The volumes per atom shown here for 9 crystals of space group Ama2 were obtained by calculation, with r2SCAN as the method and the unnamed code as the program. The mean atomic mass comes straight from the formula and is not an outcome of the calculations. These results say nothing about whether every crystal here can be made, and some of them exist only on paper.

| crystal | mean atomic mass (u) | volume per atom (Å³) |
|---|---|---|
| CdCu2SiO4 | 41.45 | 12.0 |
| VMnZn | 57.09 | 12.7 |
| MnZnW | 101.39 | 13.0 |
| NbV2As | 67.43 | 14.4 |
| Nb2VNi | 73.86 | 15.0 |
| Ti2NiSn | 68.28 | 16.3 |
| CdCu2SiS4 | 49.48 | 20.0 |
| LiTaInP3 | 65.94 | 22.6 |
| CdCu2SiSe4 | 72.93 | 22.9 |

- The largest volume per atom in the table belongs to CdCu2SiSe4, at 22.9 Å³, and the smallest to CdCu2SiO4, at 12.0 Å³.
- In this set, the mean atomic mass does not follow the volume per atom in any recognisable way.
- The mean volume per atom is 14.0 Å³ for the 3 crystals that contain vanadium and 17.8 Å³ for all the others.